Using SIESTA at the LDA level, we calculated the Fermi velocity, elastic constant C33 and elastic constant C11 of 10 crystals of three elements. The results are tabulated below.

| crystal | mean Fermi velocity (×10⁵ m/s) | C33 (GPa) | C11 (GPa) |
|---|---|---|---|
| ZrHfN2 (P4/mmm) | 10.858 | 653.15 | 521.3 |
| GaInSb2 (P4/mmm) | 9.132 | 127.46 | 89.5 |
| TaNbC2 (P4/mmm) | 8.777 | 849.83 | 667.9 |
| InHgO (P4/mmm) | 7.790 | 99.91 | 123.4 |
| ZrTiN2 (P4/mmm) | 7.706 | 639.29 | 521.2 |
| HgCdTe2 (P4/mmm) | 6.638 | 135.25 | 102.0 |
| HfTiC2 (P4/mmm) | 5.273 | 584.49 | 520.2 |
| PtSeS (P3m1) | 4.240 | 67.84 | 218.7 |
| ZrMoN2 (P-3m1) | 3.655 | 742.02 | 490.0 |
| NbVN2 (P-3m1) | 2.830 | 845.78 | 538.2 |

The elastic constant C33 ranges from 67.84 GPa for PtSeS to 849.83 GPa for TaNbC2. There is a broad tendency for a higher elastic constant C11 to go with a higher elastic constant C33. ZrTiN2 and ZrMoN2 go against this tendency. ZrTiN2 has the higher elastic constant C11 (521.2 GPa against 490.0 GPa), yet its elastic constant C33 is lower (639.29 GPa against 742.02 GPa). The mean elastic constant C33 is 720.06 GPa among the 4 crystals that contain nitrogen and 310.80 GPa among the rest.